Results for crystals that contain caesium: effective electron mass, effective hole mass and band gap

The following table gives the effective electron mass, effective hole mass and band gap of 14 crystals that contain caesium. Every value in it was calculated with PBEsol in SIESTA. I should add that the structures themselves were relaxed earlier with r2SCAN, not with the method used for these values.

```
crystal,structure,electron mass (mₑ),hole mass (mₑ),band gap (eV)
Cs2AgBiI2Br4,I4/mmm,0.250,0.3,0.96
Cs2AgBiI4Br2,I4/mmm,0.225,0.4,0.88
Cs2AgBiI5Br,I4mm,0.211,0.4,0.82
Cs2Tl2Br3Cl3,Fmm2,0.260,0.5,0.61
Cs2Te3,Cmc2_1,0.484,1.1,0.50
Cs4Te3Se3,P1,0.513,1.3,0.69
CsRb3Pb4Br12,Pm,0.631,1.5,2.76
CsRbPb2Br6,Pmn2_1,0.652,1.5,2.78
Cs3RbPb4Br12,Pm,0.631,1.6,2.79
Cs4TeSe5,Cm,0.507,1.9,0.74
Cs4Te5Se,Cm,0.428,2.0,0.45
Cs2Se3,Cmc2_1,0.506,2.2,0.72
Cs4Au6S5,P31m,0.663,2.8,2.32
CsAlF4,I-4m2,0.538,5.0,6.75
```

On the whole, crystals with a larger effective electron mass also have a larger effective hole mass, though the rule is not strict. Not every pair fits. For CsRb3Pb4Br12 and Cs2Se3 the effective electron mass is 0.631 mₑ and 0.506 mₑ, the effective hole mass 1.5 mₑ and 2.2 mₑ, so CsRb3Pb4Br12 has the smaller effective hole mass in spite of its larger effective electron mass. Here is another case that does not fit. Compared with Cs4Te5Se, Cs4Te3Se3 has the larger effective electron mass, 0.513 mₑ against 0.428 mₑ, and still its effective hole mass is smaller: 1.3 mₑ as opposed to 2.0 mₑ. The mean effective hole mass is 0.4 mₑ for the 3 crystals that contain iodine and 1.9 mₑ for all others. At one end of the range in effective hole mass stands CsAlF4 with 5.0 mₑ, at the other Cs2AgBiI2Br4 with 0.3 mₑ.

I should mention that PBEsol usually gives band gaps smaller than the measured values.